The table lists the mean nearest-neighbour distance and maximum atomic spin moment of 10 crystals of three elements. All values were calculated with LDA in SIESTA.

```
crystal,mean nearest-neighbour distance (Å),max. spin moment of an atom (μB)
Cs2FeCl4 (I4/mmm),2.7024,3.53
CoAu2Sn (P4mm),2.6954,0.84
Cs2CuCl4 (I4/mmm),2.6587,0.00
Co5CuPt2 (P3m1),2.4628,1.77
TaReS4 (P-6m2),2.4079,0.00
CrAuS2 (R-3m),2.3091,2.71
MnAuS2 (R-3m),2.2699,1.90
Co3IrSi4 (Pm),2.2672,0.00
FeCoB2 (I-4m2),1.9324,1.32
TiVO4 (Pmc2_1),1.8059,0.85
```

There is no clear link between the mean nearest-neighbour distance and the maximum atomic spin moment in these data. Same mean nearest-neighbour distance, nearly: 2.2699 Å for MnAuS2, 2.2672 Å for Co3IrSi4. The maximum atomic spin moment, however, is 1.90 μB and 0.00 μB.